**Table of band gap, longitudinal speed of sound and Young's modulus: crystals of space group C2/m that contain oxygen**

This memo covers 7 crystals of space group C2/m that contain oxygen. Their band gap, longitudinal speed of sound and Young's modulus were calculated with the unnamed code using PBE, and the results are tabulated below.

```
crystal     band gap (eV)  longitudinal speed of sound (km/s)  Young's modulus (GPa)
Cd2As2O7            1.687                                5.06                   82.4
Li7InO4             0.769                                4.77                   29.2
TiNbV2O8            0.000                                8.42                  254.3
In2Ag3BiO6          1.781                                4.34                   74.9
GaInO3              1.455                                5.83                  144.8
LiCuO2              0.354                                5.51                  100.7
V2Mn2O7             0.205                                6.15                   93.2
```

- Broadly, longitudinal speed of sound and band gap move in opposite directions: where the longitudinal speed of sound is higher, the band gap is usually smaller.
- This does not hold for every pair. Cd2As2O7 has the higher longitudinal speed of sound (5.06 km/s against 4.77 km/s for Li7InO4), yet its band gap is larger: 1.687 eV against 0.769 eV.
- In2Ag3BiO6 shows the largest band gap in the table, at 1.781 eV, whilst TiNbV2O8 shows the smallest, at 0.000 eV.
- Averaged over the 3 crystals that contain indium, the band gap is 1.335 eV. For the others the mean is 0.561 eV.